Values of formation energy and net spin moment per atom in crystals that contain oxygen

What follows is a table of formation energy and net spin moment per atom for 7 crystals that contain oxygen, computed with PBE+U in VASP. The mean atomic mass is fixed by the formula, so it is not something the calculations produced.

```
crystal	structure	formation energy (eV/atom)	net moment per atom (μB)	mean atomic mass (u)
Ca2Ta2V2O9	P-3c1	-3.074	0.00	45.86
CrAg2SiO5	P4/nmm	-1.760	0.23	41.76
ZnCo2O4	spinel	-1.526	0.00	35.32
SrFe3Ge4O12	C2	-2.103	0.20	36.88
BaCo2O3	Cmmm	-1.740	0.00	50.53
CaMnO3	Pnma	-2.514	0.60	28.60
SrMn3CoO8	R-3m	-2.051	0.92	33.80
```

There is a tendency for a higher mean atomic mass to go with a smaller net spin moment per atom. It is a tendency, not a strict rule. The tendency does not hold for CrAg2SiO5 and ZnCo2O4. Although CrAg2SiO5 has a higher mean atomic mass (41.76 u against 35.32 u), its net spin moment per atom (0.23 μB) is larger than that of ZnCo2O4 (0.00 μB).